Here we turn to 20 films with (110) faces. Their net spin moment per atom and density of states near the Fermi level, as listed in the table, come from calculations with PBE performed in CP2K 2026.2. For the structures themselves, a prior relaxation with PBEsol was used.

| crystal | crystal structure | film | net moment per atom (μB) | DOS within 0.2 eV of the Fermi level (states/eV per atom) |
|---|---|---|---|---|
| FeCo(110) | CsCl type | 4.0 Å | 2.3 | 0.717 |
| GaFe3(110) | Fm-3m | 4.0 Å | 1.9 | 0.954 |
| FePt(110) | P4/mmm | 9.5 Å | 1.7 | 0.828 |
| Fe2PdPt(110) | Pmmm | 8.7 Å | 1.7 | 0.850 |
| MnPtSb(110) | half-Heusler | 4.3 Å | 1.4 | 0.699 |
| MnNi2Sn(110) | Heusler | 6.3 Å | 1.1 | 0.571 |
| FeRu2Pb(110) | Heusler | 11.0 Å | 1.0 | 0.983 |
| TiFeRh2(110) | – | 8 Å, Ti at the surface | 0.9 | 0.970 |
| TaMn2Al(110) | Heusler | 8.4 Å | 0.8 | 0.843 |
| TiCrN2(110) | P4/mmm | 6.2 Å | 0.7 | 0.325 |
| NiPd(110) | P4/mmm | 3.8 Å | 0.6 | 1.562 |
| FeW3(110) | Fm-3m | 8.7 Å | 0.5 | 0.971 |
| TiCo(110) | CsCl type | 16.6 Å | 0.3 | 0.769 |
| HfCo(110) | CsCl type | 11.0 Å | 0.2 | 0.602 |
| Ti2ZnAg(110) | P4/mmm | 6.0 Å | 0.1 | 1.272 |
| Al2CoIr(110) | P4/mmm | 6.2 Å | 0.1 | 0.606 |
| Ti5Al3Rh2(110) | – | 10 Å, Rh at the surface | 0.0 | 1.457 |
| Ti3Sn(110) | Fm-3m | 9.2 Å | 0.0 | 1.315 |
| Al2CoAg(110) | – | 8 Å, Al at the surface | 0.0 | 0.493 |
| Al6Ni5Cu4Ru5(110) | – | 10 Å, Cu at the surface | 0.0 | 0.786 |

The net spin moment per atom gives little indication of the density of states near the Fermi level here. Of the crystals listed, 7 contain iron. Their mean net spin moment per atom is 1.4 μB, against 0.4 μB for the remainder.